# Computed formation energy, density and volume per atom of crystals of space group I4/mmm

The table lists the formation energy, density and volume per atom of 8 crystals of space group I4/mmm, calculated with PET-MAD-S 1.6 in UPET 0.3.1. The formula alone fixes the mean atomic mass, so it is not a calculated result.

\begin{tabular}{lrrrr}
\hline
crystal & mean atomic mass (u) & formation energy (eV/atom) & density (g/cm³) & volume per atom (Å³) \\
\hline
Na2PdH4 & 22.3 & -0.290 & 2.849 & 13.026 \\
Sr2CaCl6 & 47.6 & -2.604 & 2.716 & 29.078 \\
Sc2AlGaN4 & 30.3 & -1.448 & 4.946 & 10.184 \\
Ba3Hf2Te7 & 138.5 & -1.470 & 6.206 & 37.059 \\
Zr2Ag & 96.8 & -0.105 & 7.507 & 21.406 \\
ZnCdSn6Te8 & 119.4 & -0.276 & 6.428 & 30.854 \\
Li3AuF4 & 36.7 & -2.290 & 5.320 & 11.463 \\
KLi2BN2 & 15.3 & -0.904 & 2.182 & 11.643 \\
\hline
\end{tabular}

Zr2Ag has the highest density in the table, 7.507 g/cm³, and KLi2BN2 the lowest, 2.182 g/cm³. A higher mean atomic mass tends to go with a higher density. Sr2CaCl6 and Sc2AlGaN4 go against this tendency: Sr2CaCl6 has the higher mean atomic mass (47.6 u against 30.3 u), yet its density is lower (2.716 g/cm³ against 4.946 g/cm³). The volume per atom explains the result. For Sr2CaCl6 it is 29.078 Å³, for Sc2AlGaN4 only 10.184 Å³. This difference more than makes up for the heavier atoms of Sr2CaCl6, so Sr2CaCl6 has the lower density.